## Band gaps across crystals that contain oxygen

The table below lists the band gaps of 15 crystals that contain oxygen, calculated with r2SCAN+D3(BJ) in VASP 6.6.1. The structures were not relaxed with the method used for these calculations. They come from an earlier relaxation with r2SCAN. Unlike the other columns, the mean atomic mass comes from the formula alone, not from the calculations.

| crystal | structure | mean atomic mass (u) | band gap (eV) |
|---|---|---|---|
| InGaZnO4 | R3m | 45 | 1.720 |
| Si3SnO8 | P2/m | 28 | 3.881 |
| CdPbO3 | R-3c | 74 | 0.000 |
| MgZnO2 | R3m | 30 | 1.985 |
| CdSi2SnO6 | C2/c | 38 | 3.413 |
| SnO2 | I4_1/amd | 50 | 2.227 |
| MgO | rock salt | 20 | 5.731 |
| NaHO | P2_1/m | 13 | 3.673 |
| HgSnCO | R3m | 87 | 0.000 |
| KSbO3 | R-3 | 42 | 3.540 |
| SnO2 | fluorite | 50 | 0.704 |
| MgCuO2 | P4/mmm | 30 | 0.000 |
| SnO2 | P6_3/mmc | 50 | 2.342 |
| MgSi2SnO6 | C2/c | 30 | 3.645 |
| CuO | rock salt | 40 | 0.000 |

- Crystals with a higher mean atomic mass tend to have a smaller band gap, though not without exceptions.
- Compare SnO2 (P6_3/mmc) and MgCuO2. The mean atomic mass of SnO2 (P6_3/mmc) (50 u) is higher than that of MgCuO2 (30 u), but the band gap of SnO2 (P6_3/mmc) (2.342 eV) is larger than that of MgCuO2 (0.000 eV).
- If we split the table into crystals that contain silicon and those that do not, the 3 in the first group have a mean band gap of 3.646 eV and the rest a mean of 1.827 eV.

A calculation of this type does not establish that a crystal can be made, and several of the crystals here exist only on paper.